**Debye temperature, mean nearest-neighbour distance, Poisson's ratio and Young's modulus across crystals that contain sulfur**

For each of 8 crystals that contain sulfur, the table shows the Debye temperature, mean nearest-neighbour distance, Poisson's ratio and Young's modulus. These are calculated values (Stillinger-Weber, LAMMPS 22 Jul 2025).

```
crystal       structure  elastic Debye temperature (K)  mean nearest-neighbour distance (Å)  Poisson's ratio  Young's modulus (GPa)
ZnCd2HgS4            Pc                          281.8                               2.4366            0.289                  83.22
Cd4TeSe2S            Pm                          247.4                               2.5988            0.263                  73.78
Cd2HgSeS2          Imm2                          257.5                               2.5461            0.270                  81.62
Zn3Te2S              Cm                          280.5                               2.4750            0.333                  85.52
Zn4CdSe3S2          R3m                          306.6                               2.4143            0.294                  87.33
Cd4SeS3           P-43m                          309.0                               2.5431            0.232                  95.21
Zn2Cd2TeSeS2       Fmm2                          286.0                               2.4777            0.285                  84.73
CdHgS2            P-4m2                          258.0                               2.5299            0.286                  83.16
```

Cd4TeSe2S has the largest mean nearest-neighbour distance in the table, at 2.5988 Å. Zn4CdSe3S2 has the smallest mean nearest-neighbour distance, at 2.4143 Å. On the whole, the mean nearest-neighbour distance drops as the Poisson's ratio rises, though not in every case. Cd4TeSe2S and Cd4SeS3 go against this. Cd4TeSe2S has the higher Poisson's ratio (0.263 against 0.232), yet its mean nearest-neighbour distance is larger (2.5988 Å against 2.5431 Å).